This table holds calculated volume per atom and Young's modulus for 16 crystals of two elements. I ran the calculations in GPAW at the PBEsol level.

| crystal | volume per atom (Å³) | Young's modulus (GPa) |
|---|---|---|
| Cs3Bi (Fm-3m) | 48.50 | 13 |
| Li3Cd (Fm-3m) | 17.83 | 25 |
| AgBr (rock salt) | 22.94 | 29 |
| CePt (CsCl type) | 21.64 | 42 |
| Zn2Si (antifluorite) | 16.41 | 67 |
| FeF2 (P4_2/mnm) | 11.84 | 80 |
| SrS (rock salt) | 26.75 | 85 |
| Al3Co (P4/mmm) | 13.94 | 93 |
| YGa3 (Cu3Au type) | 18.64 | 113 |
| Si7Sn (Amm2) | 21.67 | 131 |
| MoO3 (P4/nmm) | 13.99 | 179 |
| CeO2 (fluorite) | 13.16 | 214 |
| AlRh (CsCl type) | 13.26 | 250 |
| GeC (wurtzite) | 12.00 | 359 |
| FeCo (WC type) | 9.96 | 406 |
| HfB2 (P6/mmm) | 9.79 | 580 |

No crystal here has a Young's modulus above that of HfB2 (580 GPa) or below that of Cs3Bi (13 GPa). I find that a higher Young's modulus usually goes with a smaller volume per atom here. The tendency does not hold for SrS and Li3Cd. The Young's modulus of SrS is higher (85 GPa against 25 GPa), but its volume per atom (26.75 Å³) is larger than that of Li3Cd (17.83 Å³). I find another exception in MoO3 versus FeF2. The Young's modulus is higher for MoO3, 179 GPa against 80 GPa, but the volume per atom of MoO3 (13.99 Å³) is larger than that of FeF2 (11.84 Å³).